**Surface energy, ionisation energy, mean nearest-neighbour distance and band gap of films that contain magnesium**

The table below lists the surface energy, ionisation energy, mean nearest-neighbour distance and band gap of 11 films that contain magnesium, calculated with LDA in VASP.

<table>
<tr><th>crystal</th><th>crystal structure</th><th>film</th><th>surface energy (J/m²)</th><th>ionisation energy (eV)</th><th>mean nearest-neighbour distance (Å)</th><th>band gap (eV)</th></tr>
<tr><td>MgS(10-10)</td><td>P6_3mc</td><td>3.4 Å</td><td>0.545</td><td>6.340</td><td>2.3313</td><td>3.43</td></tr>
<tr><td>MgSnO3(0001)</td><td>R-3</td><td>18.6 Å</td><td>1.168</td><td>6.303</td><td>2.0020</td><td>3.01</td></tr>
<tr><td>MgZn2S3(010)</td><td>Cc</td><td>11.5 Å</td><td>0.682</td><td>6.217</td><td>2.2867</td><td>2.60</td></tr>
<tr><td>MgTi2O5(001)</td><td>Cmcm</td><td>9.9 Å</td><td>1.549</td><td>6.364</td><td>1.8301</td><td>2.24</td></tr>
<tr><td>MgCdTe2(11-20)</td><td>P3m1</td><td>6.8 Å</td><td>0.380</td><td>5.790</td><td>2.7269</td><td>2.14</td></tr>
<tr><td>MgZnO2(010)</td><td>Cm</td><td>8.1 Å</td><td>1.450</td><td>5.932</td><td>1.9022</td><td>2.11</td></tr>
<tr><td>MgSn2Br6(10-10)</td><td>P-31m</td><td>12.2 Å</td><td>0.244</td><td>6.091</td><td>2.6847</td><td>1.95</td></tr>
<tr><td>MgZn2O3(11-20)</td><td>P3m1</td><td>4.8 Å</td><td>1.397</td><td>5.918</td><td>1.8688</td><td>1.92</td></tr>
<tr><td>Mg4ZnO5(001)</td><td>Immm</td><td>7.4 Å</td><td>2.564</td><td>4.833</td><td>2.0132</td><td>1.66</td></tr>
<tr><td>MgZn2CdO4(11-20)</td><td>P3m1</td><td>4.9 Å</td><td>1.202</td><td>6.096</td><td>1.9114</td><td>1.59</td></tr>
<tr><td>MgTe(10-10)</td><td>NiAs type</td><td>11.0 Å</td><td>0.573</td><td>5.840</td><td>2.8872</td><td>1.36</td></tr>
</table>

MgTi2O5(001) and MgTe(10-10) mark the lower and upper limits of the mean nearest-neighbour distance, with 1.8301 Å and 2.8872 Å respectively. On the whole, the larger the mean nearest-neighbour distance, the lower the surface energy.

Compare Mg4ZnO5(001) and MgZn2O3(11-20). The mean nearest-neighbour distance of Mg4ZnO5(001) (2.0132 Å) is larger than that of MgZn2O3(11-20) (1.8688 Å), but the surface energy of Mg4ZnO5(001) (2.564 J/m²) is higher than that of MgZn2O3(11-20) (1.397 J/m²). With almost equal mean nearest-neighbour distance, 2.0020 Å for MgSnO3(0001) and 2.0132 Å for Mg4ZnO5(001), the two crystals still differ clearly in surface energy: 1.168 J/m² and 2.564 J/m².